## Calculated minimum direct gap and formation energy of crystals of space group Pm

We begin with a table of 9 crystals of space group Pm and their minimum direct gap and formation energy. The values come from calculations with PBEsol, carried out in VASP 6.6.1.

| crystal | minimum direct gap (eV) | formation energy (eV/atom) |
|---|---|---|
| In3BN4 | 0.193 | -0.0036 |
| NaLaZn2Cd2P4 | 0.711 | -0.5052 |
| Zn4Te3Se | 0.805 | -0.4465 |
| Zn3PbTe2Se2 | 1.094 | -0.3874 |
| AlGaAsP | 1.316 | -0.4206 |
| Al3InAs2P2 | 1.435 | -0.4154 |
| Mg4Te3Se | 2.001 | -0.9109 |
| La2Sc2N3F3 | 2.006 | -2.5288 |
| TiSiGeN4 | 2.322 | -0.8914 |

Crystals with a higher formation energy tend to have a smaller minimum direct gap. We should not read too much into this tendency. For Al3InAs2P2 the formation energy is -0.4154 eV/atom and for NaLaZn2Cd2P4 it is -0.5052 eV/atom, so Al3InAs2P2 has the higher formation energy. Its minimum direct gap, however, is larger, at 1.435 eV against 0.711 eV. Among the crystals in the table, TiSiGeN4 has the largest minimum direct gap (2.322 eV), and In3BN4 has the smallest minimum direct gap (0.193 eV).